The volume per atom, density of states near the Fermi level, formation energy and density shown here for 16 crystals of space group P-6m2 come from PBE calculations run in VASP 6.6.1.

| crystal | volume per atom (Å³) | DOS within 0.2 eV of the Fermi level (states/eV per atom) | formation energy (eV/atom) | density (g/cm³) |
|---|---|---|---|---|
| Li6CS | 12.2 | 0.104 | −0.2958 | 1.453 |
| Na6CO | 18.5 | 0.330 | 0.1563 | 1.866 |
| MgAu4Ge | 18.2 | 0.351 | −0.1928 | 13.475 |
| Ta2W3N5 | 10.6 | 0.354 | −0.4962 | 15.401 |
| Pt4SiGe | 15.6 | 0.453 | −0.3209 | 15.633 |
| In2SbAs3 | 24.6 | 0.471 | 0.0631 | 6.471 |
| ZrMoCS | 14.2 | 0.504 | −0.8111 | 6.775 |
| GaIn6Sb | 26.9 | 0.537 | 0.0413 | 6.786 |
| Pt2SeS | 18.0 | 0.572 | 0.0265 | 11.542 |
| NbCrN2 | 9.7 | 0.629 | −0.6940 | 7.431 |
| YAlNi4 | 14.3 | 0.693 | −0.4677 | 6.784 |
| CrRu3N4 | 9.4 | 0.749 | 0.3931 | 9.048 |
| Ta2NbC3 | 11.6 | 0.836 | −0.2227 | 11.683 |
| ZrTaSe2 | 21.8 | 1.012 | −0.5133 | 8.183 |
| TaCo6Mo | 11.7 | 1.030 | −0.1474 | 11.173 |
| NiMo5 | 15.2 | 1.158 | 0.3332 | 9.782 |

Volume per atom shows no clear dependence on density here. Throughout, the density is taken as the mean atomic mass divided by the volume per atom, with masses in u, volumes in Å³, and a factor of 1.6605 for conversion to g/cm³. Of the crystals in the table, 4 contain carbon. Their mean density is 5.444 g/cm³, while the remaining ones average 10.142 g/cm³. Close in density (6.775 g/cm³ and 6.786 g/cm³), ZrMoCS and GaIn6Sb are clearly apart in volume per atom (14.2 Å³ and 26.9 Å³).